Table of maximum zone-centre phonon frequency without LO shift, mean nearest-neighbour distance and minimum direct gap, crystals that contain oxygen

The table gives maximum zone-centre phonon frequency without LO shift, mean nearest-neighbour distance and minimum direct gap of 10 crystals that contain oxygen. These are calculated values, obtained with LDA in the unnamed code. Mean atomic mass comes from the chemical formula, not from the calculations.

```json
[
  {"crystal": "SiCO4", "structure": "P-6m2", "max. phonon at Γ, no LO shift (cm⁻¹)": 1363, "mean nearest-neighbour distance (Å)": 1.413, "mean atomic mass (u)": 17.3, "minimum direct gap (eV)": 5.4},
  {"crystal": "Si2N2O", "structure": "Cmc2_1", "max. phonon at Γ, no LO shift (cm⁻¹)": 1077, "mean nearest-neighbour distance (Å)": 1.657, "mean atomic mass (u)": 20.0, "minimum direct gap (eV)": 5.0},
  {"crystal": "Al3GaO6", "structure": "R3", "max. phonon at Γ, no LO shift (cm⁻¹)": 736, "mean nearest-neighbour distance (Å)": 1.855, "mean atomic mass (u)": 24.7, "minimum direct gap (eV)": 5.2},
  {"crystal": "Mg3ZnO4", "structure": "Pm-3m", "max. phonon at Γ, no LO shift (cm⁻¹)": 531, "mean nearest-neighbour distance (Å)": 2.087, "mean atomic mass (u)": 25.3, "minimum direct gap (eV)": 3.7},
  {"crystal": "TiZnO3", "structure": "R-3", "max. phonon at Γ, no LO shift (cm⁻¹)": 706, "mean nearest-neighbour distance (Å)": 1.883, "mean atomic mass (u)": 32.2, "minimum direct gap (eV)": 3.1},
  {"crystal": "SiGe2SnO8", "structure": "Cmm2", "max. phonon at Γ, no LO shift (cm⁻¹)": 856, "mean nearest-neighbour distance (Å)": 1.834, "mean atomic mass (u)": 35.0, "minimum direct gap (eV)": 2.1},
  {"crystal": "SrTiO3", "structure": "cubic perovskite", "max. phonon at Γ, no LO shift (cm⁻¹)": 556, "mean nearest-neighbour distance (Å)": 2.087, "mean atomic mass (u)": 36.7, "minimum direct gap (eV)": 2.2},
  {"crystal": "CaTiSeO2", "structure": "Pmm2", "max. phonon at Γ, no LO shift (cm⁻¹)": 638, "mean nearest-neighbour distance (Å)": 2.142, "mean atomic mass (u)": 39.8, "minimum direct gap (eV)": 1.4},
  {"crystal": "Sc2SeO2", "structure": "I-4m2", "max. phonon at Γ, no LO shift (cm⁻¹)": 603, "mean nearest-neighbour distance (Å)": 2.122, "mean atomic mass (u)": 40.2, "minimum direct gap (eV)": 0.8},
  {"crystal": "Ba2Br2O", "structure": "Ibam", "max. phonon at Γ, no LO shift (cm⁻¹)": 419, "mean nearest-neighbour distance (Å)": 2.774, "mean atomic mass (u)": 90.1, "minimum direct gap (eV)": 3.1}
]
```

Crystals with a higher maximum zone-centre phonon frequency without LO shift mostly have a smaller mean nearest-neighbour distance. Compare CaTiSeO2 and Mg3ZnO4. Maximum zone-centre phonon frequency without LO shift: 638 cm⁻¹ and 531 cm⁻¹. Mean nearest-neighbour distance: 2.142 Å and 2.087 Å. So CaTiSeO2 has the higher maximum zone-centre phonon frequency without LO shift but the larger mean nearest-neighbour distance. The maximum zone-centre phonon frequency without LO shift ranges from 419 cm⁻¹ for Ba2Br2O to 1363 cm⁻¹ for SiCO4.